## Crystals of space group P3m1 that contain carbon: band gap and lattice parameter a

The table below lists the calculated band gap and lattice parameter a of 7 crystals of space group P3m1 that contain carbon. All values were obtained with PBE+D3 in CP2K.

| crystal | band gap (eV) | a (Å) |
|---|---|---|
| Si2GeSnC2 | 0.000 | 3.5181 |
| Si9Ge2C | 0.000 | 3.7700 |
| GePbCS | 0.000 | 3.4156 |
| Sn2PbC3 | 0.759 | 3.6403 |
| Si5SnC6 | 0.830 | 3.1656 |
| Si7SnC8 | 0.956 | 3.1432 |
| SiC3 | 1.333 | 2.8140 |

When the crystals are compared pairwise, the one with the larger lattice parameter a mostly has the smaller band gap. Against this trend, Sn2PbC3 has a larger lattice parameter a than GePbCS (3.6403 Å versus 3.4156 Å), and still the band gap of Sn2PbC3 is larger: 0.759 eV against 0.000 eV. Crystals that contain germanium, of which there are 3, show a mean band gap of 0.000 eV, while the other crystals average 0.970 eV.